### Calculated formation energy and band gap of crystals of space group C2

For 12 crystals of space group C2, the table lists formation energy and band gap. These are calculated values, obtained with PBEsol in VASP 6.6.1.

```
crystal,formation energy (eV/atom),band gap (eV)
Li4YVO6,-2.5253,1.9
HfSi2Ge3N8,-0.6944,1.8
AlGa2P3,-0.4588,1.5
AlGaIn4Sb2As4,-0.1647,0.0
Fe2Se2S,-0.4028,0.0
HfTaN2,-1.5435,0.0
Tl2CuAgSn4P8,0.0247,0.0
Al8Cu3Ru,-0.2416,0.0
Hg2GeSnAs2P2,0.0232,0.0
Ga3Au2Pt,-0.2825,0.0
Cu2SeO,-0.3015,0.0
LiAg3Sn2H4,0.2233,0.0
```

There is a general tendency for the band gap to be smaller where the formation energy is higher. Take AlGa2P3 and HfTaN2, which do not fit: the formation energy of AlGa2P3 is higher (-0.4588 eV/atom, against -1.5435 eV/atom for HfTaN2), whilst its band gap is larger (1.5 eV, against 0.0 eV).

Averaged over the 3 crystals that contain tin, the formation energy is 0.0904 eV/atom. For the others it is -0.7350 eV/atom. Of all the crystals here, LiAg3Sn2H4 has the highest formation energy (0.2233 eV/atom) and Li4YVO6 the lowest (-2.5253 eV/atom).